For 15 crystals of space group P3m1, the volume per atom and density were calculated with PET-OMAD-S using UPET, and the results are given below. Mean atomic masses come from the formulas, not from the calculations.

| crystal | mean atomic mass (u) | volume per atom (Å³) | density (g/cm³) |
|---|---|---|---|
| K3Br2Cl | 52 | 33.578 | 2.576 |
| AgInTe2 | 119 | 33.367 | 5.946 |
| AlGa5Sb6 | 92 | 28.616 | 5.349 |
| MgGeAs2 | 62 | 25.210 | 4.064 |
| GaAuSe2 | 106 | 24.908 | 7.077 |
| GaIn5P6 | 69 | 24.534 | 4.679 |
| CuAg | 86 | 14.194 | 10.027 |
| TiNbAl2W2C2 | 73 | 13.413 | 9.075 |
| TaNb3Ni8 | 77 | 12.522 | 10.268 |
| HfTiSi2C4 | 41 | 12.327 | 5.566 |
| NbSiC2 | 36 | 12.171 | 4.946 |
| TiNbSi2C4 | 31 | 11.931 | 4.262 |
| TiMoC2 | 42 | 11.662 | 5.974 |
| Mg4SiGeO8 | 23 | 10.761 | 3.592 |
| ZrNb2V3N6 | 43 | 9.605 | 7.404 |

The mean atomic mass and the volume per atom tend to rise together: a higher mean atomic mass usually goes with a larger volume per atom. The tendency does not hold for CuAg and K3Br2Cl. Although the mean atomic mass of CuAg, 86 u, is higher than that of K3Br2Cl, 52 u, its volume per atom of 14.194 Å³ is smaller than the 33.578 Å³ of K3Br2Cl. The mean volume per atom is 11.928 Å³ for the 5 crystals that contain niobium and 21.916 Å³ for the others. The volume per atom is largest for K3Br2Cl (33.578 Å³) and smallest for ZrNb2V3N6 (9.605 Å³).